For 9 crystals that contain aluminium, band gap, density and volume per atom were computed at the CAM-B3LYP level with VASP, as listed below.

| crystal | structure | band gap (eV) | density (g/cm³) | volume per atom (Å³) |
|---|---|---|---|---|
| MgZrAlIr | F-43m | 3.8 | 8.5 | 16.37 |
| AlAgS2 | P3m1 | 5.7 | 4.4 | 18.64 |
| Al2GaAg3S6 | P31m | 5.2 | 4.7 | 18.86 |
| Zn2AlAgS4 | I-42m | 5.8 | 3.9 | 20.76 |
| ZnAlCdAgS4 | I-4 | 5.5 | 4.1 | 22.10 |
| AlCuSe2 | I-42d | 5.0 | 4.7 | 22.18 |
| Al2CuAuSe4 | I-4 | 4.4 | 5.6 | 23.33 |
| AlCd2AgS4 | I-42m | 5.2 | 4.3 | 23.60 |
| AlAuSe2 | I-42d | 3.8 | 6.5 | 24.55 |

Where the band gap is larger, the density is usually lower. Compare AlAgS2 with ZnAlCdAgS4: band gap 5.7 eV and 5.5 eV, density 4.4 g/cm³ and 4.1 g/cm³. Here the larger band gap comes with the higher density. 5 entries contain sulfur. Their band gap averages 5.5 eV, compared with 4.2 eV for the others.